**Calculated maximum atomic spin moment and gap between filled and empty levels for point defects in crystals that contain gallium**

For 8 point defects in crystals that contain gallium, the maximum atomic spin moment and gap between filled and empty levels given here were computed with HSE06, using VASP. The geometries are taken from an earlier relaxation carried out with PBE.

```
crystal	crystal structure	defect	max. spin moment of an atom (μB)	gap between filled and empty levels (eV)
Al5GaP6	C222	Al-on-P antisite (next to 3 Al and 1 Ga), cell of 24 atoms	0.0	0.0
ScAlGa2N4	R3m	Ga vacancy (site 2 of 2), +0.8% biaxial strain in the (0001) plane, cell of 31 atoms	0.4	0.0
ScAlGaInS6	R3	Mg-doped, cell of 40 atoms	0.1	0.2
ScAlGa4As6	Cm	As vacancy (site 4 of 6), cell of 35 atoms	0.1	0.4
ScAl2Ga3N6	P31m	16.7% Pb	0.2	0.5
GaInSeS	–	Zn-doped, sheet, cell of 36 atoms	0.2	0.9
Ga4In2As5P	Pm	Ti-doped, cell of 24 atoms	0.9	1.0
ZnAlGaO4	R3m	25% N	0.6	1.0
```

- No crystal here exceeds Ti-doped Ga4In2As5P in maximum atomic spin moment, and none falls below the Al-on-P antisite in Al5GaP6, whose value of 0.0 μB compares with 0.9 μB for Ti-doped Ga4In2As5P.
- Crystals with a larger maximum atomic spin moment tend to have a larger gap between filled and empty levels as well, though the trend is not strict.
- Compare the Ga vacancy in ScAlGa2N4 with the As vacancy in ScAlGa4As6. The former has the larger maximum atomic spin moment, 0.4 μB against 0.1 μB, but its gap between filled and empty levels is smaller, 0.0 eV against 0.4 eV.